Calculations with HSE06@PBE in GPAW 26.7.0 were carried out for 13 crystals of space group Immm. The table gives the resulting band gaps. Structural relaxation was carried out separately, with PBEsol, before the present calculations. The mean atomic mass listed in the table is not a calculated result. It follows directly from the chemical formula.

| crystal | band gap (eV) | mean atomic mass (u) |
|---|---|---|
| K2PdS2 | 2.21 | 49.75 |
| SnPbBr2O | 2.23 | 100.34 |
| Mg6SiGe2 | 0.52 | 35.46 |
| LiC | 4.57 | 9.48 |
| HfSiSn2O8 | 3.91 | 47.67 |
| Li9BiSb2 | 1.05 | 42.91 |
| Zr2HfO6 | 5.46 | 50.77 |
| K2PdSe2 | 1.47 | 68.51 |
| Mg3Cd2O5 | 2.83 | 37.77 |
| Rb2PtTe2 | 1.49 | 124.24 |
| Hf2SiGeO8 | 3.48 | 48.81 |
| Pb3Te2Se | 0.76 | 159.30 |
| SiGeSn2O8 | 3.30 | 38.84 |

Zr2HfO6 shows the largest band gap, 5.46 eV, whereas Mg6SiGe2 shows the smallest, 0.52 eV. The band gap and the mean atomic mass do not appear to be related in any clear way here. Taking the 3 crystals that contain hafnium as a group gives a mean band gap of 4.28 eV, compared with 2.04 eV for the rest of the table.